# Density, minimum direct gap and mean nearest-neighbour distance of crystals that contain magnesium

The table below lists the density, minimum direct gap and mean nearest-neighbour distance of 10 crystals that contain magnesium, which I calculated with PBE+U in SIESTA. The mean atomic mass was derived from the formula rather than from the runs.

| crystal | structure | mean atomic mass (u) | density (g/cm³) | minimum direct gap (eV) | mean nearest-neighbour distance (Å) |
|---|---|---|---|---|---|
| MgTiO3 | R3c | 24.03 | 3.74 | 3.595 | 1.94 |
| MgGeO3 | R-3 | 28.99 | 4.66 | 3.383 | 1.94 |
| Mg2CrSO8 | Amm2 | 21.72 | 2.96 | 2.745 | 1.66 |
| Mg2SiO4 | spinel | 20.10 | 3.42 | 4.522 | 1.81 |
| CsMgF3 | cubic perovskite | 42.84 | 4.67 | 6.688 | 2.30 |
| MgTiO3 | cubic perovskite | 24.03 | 3.46 | 2.199 | 2.09 |
| Mg2TiO4 | spinel | 22.92 | 3.43 | 4.552 | 1.95 |
| MgSeO4 | Cmcm | 27.88 | 3.62 | 2.312 | 1.77 |
| Mg2CrMoO8 | Amm2 | 27.05 | 3.39 | 2.753 | 1.78 |
| Mg2SnO4 | spinel | 33.05 | 4.61 | 1.719 | 2.05 |

- The density ranged from 2.96 g/cm³ for Mg2CrSO8 up to 4.67 g/cm³ for CsMgF3.
- Crystals with a higher mean atomic mass mostly had a higher density as well.
- This did not hold for Mg2CrMoO8 compared with Mg2TiO4. With a higher mean atomic mass of 27.05 u against 22.92 u, Mg2CrMoO8 still had a lower density, 3.39 g/cm³ against 3.43 g/cm³.
- The density in g/cm³ equals 1.6605 times the mean atomic mass (in u) divided by the volume per atom (in Å³).